Table of electron affinity, ionisation energy and minimum direct gap for films that contain oxygen

Values of electron affinity, ionisation energy and minimum direct gap for 8 films that contain oxygen. They were calculated in GPAW 26.7.0 with HSE06@PBE. The crystal structures come from an earlier relaxation with PBEsol.

```
crystal        crystal structure                     film  electron affinity (eV)  ionisation energy (eV)  minimum direct gap (eV)
Al3GaO6(100)                   –  12 Å, Ga at the surface                     3.0                    8.50                    5.608
SiO2(100)               P4_12_12                   10.1 Å                     4.2                    8.38                    4.195
LiNbO3(11-20)                R-3                    5.2 Å                     2.6                    8.30                    5.717
HfO2(110)               I4_1/amd                    5.6 Å                     2.4                    7.96                    5.514
YAlO3(100)                  Pnma                   10.7 Å                     2.3                    7.57                    5.235
AlGaO3(10-11)                R-3                    4.0 Å                     3.1                    7.51                    4.382
ZrHfO4(001)                 P2/c                   10.6 Å                     1.8                    7.14                    5.315
LaYO3(010)                  C2/m                    5.7 Å                     1.2                    4.99                    3.875
```

A larger electron affinity mostly goes with a higher ionisation energy in this table. An example that breaks the trend is AlGaO3(10-11), whose electron affinity of 3.1 eV is larger than the 2.6 eV of LiNbO3(11-20), but whose ionisation energy of 7.51 eV is lower than the 8.30 eV of LiNbO3(11-20).